The calculations covered 15 crystals that contain phosphorus. They were done in CP2K 2026.2 with PBE+D3(BJ). The table records the transverse speed of sound, band gap, longitudinal speed of sound and Poisson's ratio for each.

| crystal | structure | transverse speed of sound (km/s) | band gap (eV) | longitudinal speed of sound (km/s) | Poisson's ratio |
|---|---|---|---|---|---|
| B4PN3 | P-43m | 9.063 | 1.790 | 13.9 | 0.1339 |
| Al2PN | P-4m2 | 4.790 | 0.000 | 8.6 | 0.2767 |
| Al2AsP | R3m | 3.819 | 1.441 | 6.7 | 0.2626 |
| GaP | zinc blende | 3.569 | 1.625 | 6.1 | 0.2385 |
| AlGaInP3 | Imm2 | 3.318 | 1.474 | 5.9 | 0.2711 |
| SnP | rock salt | 2.771 | 0.000 | 4.9 | 0.2645 |
| InP | zinc blende | 2.581 | 0.548 | 4.8 | 0.2924 |
| InP | wurtzite | 2.569 | 0.599 | 4.7 | 0.2931 |
| Sn2AsP | P4/mmm | 2.566 | 0.000 | 4.5 | 0.2652 |
| In2PN | P-4m2 | 2.485 | 0.000 | 4.9 | 0.3260 |
| In4AsP3 | P-43m | 2.453 | 0.293 | 4.6 | 0.2955 |
| GaInSbP | Pmm2 | 2.392 | 0.000 | 4.3 | 0.2789 |
| In4SbP3 | I-42m | 2.335 | 0.146 | 4.3 | 0.2953 |
| Sr3BiP | Pm-3m | 2.314 | 0.000 | 3.8 | 0.2086 |
| In3SbP2 | Imm2 | 2.273 | 0.000 | 4.2 | 0.2947 |

The longitudinal speed of sound ranged from 3.8 km/s for Sr3BiP to 13.9 km/s for B4PN3. Longitudinal speed of sound and transverse speed of sound tended to rise together. A higher longitudinal speed of sound usually came with a higher transverse speed of sound. An exception appeared with In2PN. Its longitudinal speed of sound of 4.9 km/s exceeded the 4.7 km/s of InP (wurtzite). Its transverse speed of sound of 2.485 km/s was nonetheless lower than that of InP (wurtzite), which was 2.569 km/s. The 3 crystals that contain nitrogen had a mean longitudinal speed of sound of 9.1 km/s. The others averaged 4.9 km/s. The band gaps here came from PBE+D3(BJ). Such gaps are usually smaller than measured ones.